### Calculated surface energy and electron affinity of films with (010) faces that contain sulfur

Surface energy and electron affinity, calculated with PBEsol in Quantum ESPRESSO, for 16 films with (010) faces that contain sulfur. Values are below.

```
crystal          crystal structure    film  surface energy (J/m²)  electron affinity (eV)
Pb2TeS(010)                   C2/m   4.4 Å                  0.231                    3.35
ZnCd2SeS2(010)                Imm2  18.2 Å                  0.439                    4.46
MnCd2S3(010)                  Imm2  18.1 Å                  0.426                    4.45
La2FeS2O2(010)                C2/m   5.8 Å                  0.947                    2.04
BaSeS(010)                      Cc   7.2 Å                  0.597                    2.64
ZnBeTeS(010)                    Cm   9.7 Å                  0.338                    3.70
Sn2TeS(010)                     Cm   4.3 Å                  0.226                    3.69
Cd2SeS(010)                 Pmc2_1  14.6 Å                  0.325                    4.65
KHS(010)                    P2_1/m   7.3 Å                  0.229                    1.74
CsSO2F(010)                   Pnma   6.3 Å                  0.156                    1.96
PbSO3(010)                  P2_1/m  10.6 Å                  0.355                    3.05
ZnCd3Se3S(010)                  Cm   8.3 Å                  0.275                    4.16
Hg4TeSeS2(010)                  Cm  10.8 Å                  0.161                    4.83
Rb2S(010)                     Pnma   5.0 Å                  0.157                    0.96
Zn3Hg2SeS4(010)               Imm2   4.0 Å                  0.292                    3.84
Hg3SeS2(010)                    Cm  12.6 Å                  0.196                    5.05
```

Hg3SeS2(010) has the largest electron affinity in the table, 5.05 eV. Rb2S(010) has the smallest, 0.96 eV. Sorting by electron affinity says little about surface energy here. Mean electron affinity for the 7 crystals that contain selenium: 4.23 eV. For the rest: 2.77 eV.